In the table, 9 point defects in crystals that contain oxygen are listed together with their distance to the site's neighbours and maximum atomic spin moment, obtained from HSE06 calculations performed in the unnamed plane-wave code.

| crystal | crystal structure | defect | mean distance to neighbours (Å) | max. spin moment of an atom (μB) |
|---|---|---|---|---|
| HfO2 | P4_2/nmc | Er-doped, cell of 24 atoms | 2.16 | 3.5 |
| SrTiO3 | I4/mcm | Ru-doped, cell of 40 atoms | 2.73 | 3.1 |
| ZrO2 | P2_1/c | Zn-doped, cell of 24 atoms | 2.22 | 0.8 |
| La2O3 | P-3m1 | V-doped, cell of 45 atoms | 2.55 | 1.5 |
| BaWO4 | I4_1/a | Cs-doped, cell of 24 atoms | 2.99 | 0.3 |
| LiNbO3 | R3c | Gd-doped, cell of 40 atoms | 2.24 | 6.8 |
| SrCaO4 | C2 | La-doped, cell of 54 atoms | 2.47 | 0.5 |
| LaNbO4 | I4_1/a | 10% Ce | 2.49 | 1.0 |
| TiO2 | I4_1/amd | Zn-doped, cell of 30 atoms | 2.04 | 0.2 |

The maximum atomic spin moments range from 0.2 μB for Zn-doped TiO2 to 6.8 μB for Gd-doped LiNbO3. No tendency linking the distance to the site's neighbours to the maximum atomic spin moment could be identified from these data. Zn-doped ZrO2 and Gd-doped LiNbO3 have nearly the same distance to the site's neighbours (2.22 Å and 2.24 Å) but clearly different maximum atomic spin moments (0.8 μB and 6.8 μB).